**Work function, density of states near the Fermi level and net spin moment per atom across a set of films that contain cobalt**

The table covers 11 films that contain cobalt. For each one it lists the work function, density of states near the Fermi level and net spin moment per atom, as calculated in VASP 6.6.1 with RPBE. Before these calculations, the structures had been relaxed with PBEsol, which is not the method used for the values here.

| crystal | crystal structure | film | work function (eV) | DOS within 0.2 eV of the Fermi level (states/eV per atom) | net moment per atom (μB) |
|---|---|---|---|---|---|
| FeCo(111) | – | 8 Å, Fe at the surface | 4.95 | 1.2 | 2.1 |
| CoNiPd2(110) | Pmm2 | 6.4 Å | 4.84 | 1.3 | 0.9 |
| CoPd(111) | – | 8 Å, Pd at the surface | 4.82 | 0.9 | 1.0 |
| CoAu(111) | – | 8 Å, Au at the surface | 4.74 | 0.4 | 0.8 |
| MnFe2Co(110) | P4mm | 7.9 Å | 4.61 | 1.2 | 2.1 |
| FeCo2Ni2(100) | C2/m | 14.2 Å | 4.42 | 1.1 | 1.5 |
| CoCu2(110) | I4/mmm | 8.7 Å | 4.36 | 0.8 | 0.6 |
| InFeCo2(110) | Heusler | 8.3 Å | 4.34 | 0.8 | 1.3 |
| CoCu3(110) | P4/mmm | 7.0 Å | 4.32 | 0.7 | 0.4 |
| CoCu(11-20) | WC type | 8.6 Å | 4.31 | 1.0 | 0.8 |
| Co2Cu2Ag(001) | C2/m | 4.3 Å | 3.96 | 0.9 | 0.8 |

If we split the table, the 4 crystals that contain iron average 1.8 μB in net spin moment per atom, and the rest average 0.8 μB. In most cases, going to a crystal with a higher density of states near the Fermi level also brings a larger net spin moment per atom. The tendency does not hold everywhere. Take CoCu(11-20) and InFeCo2(110): CoCu(11-20) has the higher density of states near the Fermi level, 1.0 states/eV per atom against 0.8 states/eV per atom, but its net spin moment per atom of 0.8 μB is smaller than the 1.3 μB of InFeCo2(110).